**Calculated Poisson's ratio and minimum direct gap of crystals that contain lutetium**

With PBE in CP2K, the Poisson's ratio and minimum direct gap were calculated for 8 crystals that contain lutetium, and the table collects the results.

| crystal | structure | Poisson's ratio | minimum direct gap (eV) |
|---|---|---|---|
| LuNiP | half-Heusler | 0.32 | 1.10 |
| LuNiSb | half-Heusler | 0.24 | 1.12 |
| Lu2Zr2O7 | Fd-3m | 0.28 | 2.46 |
| LaLuO3 | P6_3/mmc | 0.30 | 3.21 |
| Lu2O3 | R-3 | 0.26 | 3.86 |
| LuScF6 | P2/m | 0.34 | 5.00 |
| LaLuF6 | P2/m | 0.31 | 6.90 |
| LuYF6 | P2/m | 0.30 | 7.20 |

At the extremes of minimum direct gap stand LuYF6 with 7.20 eV and LuNiP with 1.10 eV. No evident pattern links the minimum direct gap to the Poisson's ratio among these crystals. Among the crystals, 3 contain fluorine. Their mean minimum direct gap is 6.37 eV, that of the others 2.35 eV. LuNiP and LuNiSb have nearly the same minimum direct gap, 1.10 eV and 1.12 eV, but clearly different values of Poisson's ratio, 0.32 and 0.24.